Table of elastic constant C44, volume per atom and formation energy for crystals that contain nitrogen

For 16 crystals that contain nitrogen, I ran PET-OMat-S calculations in UPET and collected the elastic constant C44, volume per atom and formation energy in the table below.

| crystal | C44 (GPa) | volume per atom (Å³) | formation energy (eV/atom) |
|---|---|---|---|
| ZrWMo2N4 (P-3m1) | 251 | 10.613 | -0.6250 |
| TaN (P6_3/mmc) | 210 | 10.928 | -1.0843 |
| CrMoN2 (P6_3/mmc) | 193 | 9.063 | -0.4985 |
| TbN (rock salt) | 118 | 15.099 | -1.7299 |
| NbCr2MoN2 (P4mm) | 106 | 10.994 | -0.4838 |
| TiTaN (P3m1) | 86 | 12.959 | -1.1574 |
| RuMoN2 (P6_3/mmc) | 78 | 10.047 | -0.0128 |
| Ga6PN5 (P3m1) | 74 | 13.007 | -0.3720 |
| TiWSN (P-6m2) | 67 | 12.611 | -0.7692 |
| TaMoN (R3m) | 67 | 12.803 | -0.5017 |
| LuSc3N (Pm-3m) | 41 | 19.902 | -0.5639 |
| Ni3NCl3 (Pm-3m) | 34 | 13.818 | 0.0567 |
| NiSnN2 (P3m1) | 17 | 13.058 | 0.3955 |
| Mn4SnN4 (P-43m) | 10 | 13.204 | -0.0913 |
| CdGeBiN (P3m1) | 4 | 24.273 | 0.3517 |
| GeSnN2 (R-3m) | 0 | 12.629 | 0.4899 |

The formation energy and the elastic constant C44 tend to move in opposite directions in this table. Compare NbCr2MoN2 with TiWSN: at -0.4838 eV/atom against -0.7692 eV/atom, the formation energy of NbCr2MoN2 is higher, while its elastic constant C44 of 106 GPa is higher than the 67 GPa of TiWSN. The same happens with RuMoN2 and LuSc3N. Although RuMoN2 has the higher formation energy, -0.0128 eV/atom against -0.5639 eV/atom, its elastic constant C44 of 78 GPa is higher than that of LuSc3N, which is 41 GPa. CrMoN2 and TaMoN have nearly the same formation energy (-0.4985 eV/atom and -0.5017 eV/atom), but clearly different elastic constants C44: 193 GPa and 67 GPa.